The following table collects the maximum zone-centre phonon frequency without LO shift, mean nearest-neighbour distance and minimum optical phonon frequency for 7 crystals that contain strontium. Every entry comes from a calculation with SevenNet-0 in SevenNet 0.13.0.

```
crystal             max. phonon at Γ, no LO shift (cm⁻¹)  mean nearest-neighbour distance (Å)  min. optical phonon at Γ (cm⁻¹)
SrAs2H4O8 (P-1)                                     3279                               1.3710                          -456.54
Sr2ZrHfO6 (I4/m)                                     785                               2.1985                           -82.86
SrCaTa2O6 (I-42m)                                    717                               2.1503                           -81.97
Sr2InAgO4 (P4/mmm)                                   709                               2.2219                           -73.21
Sr2MnO3 (Immm)                                       436                               2.2130                            71.34
SrCaCdPt2 (Imm2)                                     161                               2.8739                            58.64
SrMnAuAs2 (I-4m2)                                    153                               2.7802                           -40.21
```

Here the two properties run against each other: where the maximum zone-centre phonon frequency without LO shift is higher, the mean nearest-neighbour distance is usually smaller. An exception appears with Sr2ZrHfO6 and SrCaTa2O6. Although Sr2ZrHfO6 has the higher maximum zone-centre phonon frequency without LO shift (785 cm⁻¹ against 717 cm⁻¹), its mean nearest-neighbour distance of 2.1985 Å is larger than the 2.1503 Å of SrCaTa2O6. The highest maximum zone-centre phonon frequency without LO shift in the table belongs to SrAs2H4O8 (3279 cm⁻¹). The lowest belongs to SrMnAuAs2 (153 cm⁻¹). Before going on, check the phonon frequencies for negative values. A negative value here means the frequency is imaginary, and that in turn means the structure is not stable in this form.